### Calculated mean nearest-neighbour distance and formation energy of crystals of space group P4/nmm

In MACE, with MACE-MPA-0, the mean nearest-neighbour distance and formation energy were calculated for 14 crystals of space group P4/nmm, and the table reports the results. Unlike the other columns, the mean atomic mass comes from the formula rather than from the calculations.

| crystal | mean atomic mass (u) | mean nearest-neighbour distance (Å) | formation energy (eV/atom) |
|---|---|---|---|
| CaHf2Pb2 | 162 | 3.07 | 0.19 |
| AlAuSeO | 80 | 2.26 | -1.32 |
| CoNiGe4 | 68 | 2.46 | -0.17 |
| BaHfGe | 129 | 3.02 | -0.44 |
| Cu2Sb | 83 | 2.63 | 0.02 |
| La2SbTe3 | 130 | 3.25 | -1.37 |
| LuNiBC | 64 | 1.83 | -0.61 |
| KCdSb | 91 | 3.22 | -0.42 |
| Ta2Se | 147 | 2.74 | -0.46 |
| ZrHfN2 | 74 | 2.24 | -1.78 |
| LaPt2SiGe | 126 | 2.66 | -1.05 |
| ScCuP2 | 43 | 2.52 | -0.82 |
| NiPd2IrGe2 | 102 | 2.44 | -0.32 |
| LaCoSi | 75 | 2.57 | -0.69 |

Crystals with a higher mean atomic mass mostly have a larger mean nearest-neighbour distance as well. An exception is AlAuSeO against ScCuP2: AlAuSeO has the higher mean atomic mass of the two (80 u against 43 u), yet its mean nearest-neighbour distance of 2.26 Å is smaller than that of ScCuP2 (2.52 Å). The largest mean nearest-neighbour distance in the table belongs to La2SbTe3 (3.25 Å), the smallest to LuNiBC (1.83 Å).